### Crystals that contain strontium: elastic constant C44 and volume per atom

Below are 10 crystals that contain strontium with their elastic constant C44 and volume per atom. I computed every value in MACE at the MACE-MPA-0 level.

| crystal | structure | C44 (GPa) | volume per atom (Å³) |
|---|---|---|---|
| SrSnO3 | cubic perovskite | 76.78 | 13.876 |
| SrMgCuP2 | P3m1 | 36.53 | 21.416 |
| SrTi2GeO6 | P4/mmm | 78.10 | 12.062 |
| Sr2TiSnO6 | Fm-3m | 87.91 | 12.996 |
| Sr2MgWO6 | Fm-3m | 84.13 | 12.942 |
| Na5Sr2As3 | I4/mmm | 15.57 | 28.064 |
| SrPbO2 | P4/mmm | 36.61 | 18.034 |
| K5Sr2Bi3 | I4/mmm | 8.35 | 44.770 |
| Ba2SrRuS6 | R-3 | 8.11 | 26.416 |
| BaSrHfSnO6 | P4_2/mmc | 83.13 | 14.376 |

In this table Sr2TiSnO6 reaches the highest elastic constant C44, 87.91 GPa, while Ba2SrRuS6 has the lowest elastic constant C44, 8.11 GPa. On the whole, a larger volume per atom goes with a lower elastic constant C44 in this table.

Against this tendency, the elastic constant C44 of Sr2TiSnO6 (87.91 GPa) is higher than that of SrTi2GeO6 (78.10 GPa), although Sr2TiSnO6 has a larger volume per atom (12.996 Å³ against 12.062 Å³). The 6 crystals that contain oxygen have a mean elastic constant C44 of 74.44 GPa, the others one of 17.14 GPa.